This table collects our PBE results for the density of states near the Fermi level and lattice parameter b of 8 crystals of space group Pm that contain sulfur. We run all calculations in GPAW.

```json
[
  {"crystal": "Na2Ga2SeS3", "DOS within 0.2 eV of the Fermi level (states/eV per atom)": 0.12, "b (Å)": 3.8415},
  {"crystal": "Pt2Te2SeS", "DOS within 0.2 eV of the Fermi level (states/eV per atom)": 0.29, "b (Å)": 3.9040},
  {"crystal": "Nb2AlCoS2", "DOS within 0.2 eV of the Fermi level (states/eV per atom)": 0.39, "b (Å)": 3.3478},
  {"crystal": "Pd2Te2SeS", "DOS within 0.2 eV of the Fermi level (states/eV per atom)": 0.42, "b (Å)": 3.9103},
  {"crystal": "Nb2GaCoS2", "DOS within 0.2 eV of the Fermi level (states/eV per atom)": 0.43, "b (Å)": 3.3467},
  {"crystal": "Nb2Mo2Se5S", "DOS within 0.2 eV of the Fermi level (states/eV per atom)": 0.44, "b (Å)": 3.3680},
  {"crystal": "Nb2InCoS2", "DOS within 0.2 eV of the Fermi level (states/eV per atom)": 0.54, "b (Å)": 3.2909},
  {"crystal": "Nb2FeCoS2", "DOS within 0.2 eV of the Fermi level (states/eV per atom)": 0.87, "b (Å)": 3.2947}
]
```

Crystals with a larger lattice parameter b mostly have a lower density of states near the Fermi level. Pd2Te2SeS and Na2Ga2SeS3 go against this tendency: Pd2Te2SeS has the larger lattice parameter b (3.9103 Å against 3.8415 Å), yet its density of states near the Fermi level is higher, 0.42 states/eV per atom against 0.12 states/eV per atom. With one element moving down its group, the density of states near the Fermi level rises each time, as the series Nb2AlCoS2 0.39 states/eV per atom, Nb2GaCoS2 0.43 states/eV per atom, Nb2InCoS2 0.54 states/eV per atom shows. With almost equal lattice parameter b, 3.2909 Å for Nb2InCoS2 and 3.2947 Å for Nb2FeCoS2, the two crystals still differ clearly in density of states near the Fermi level (0.54 states/eV per atom and 0.87 states/eV per atom).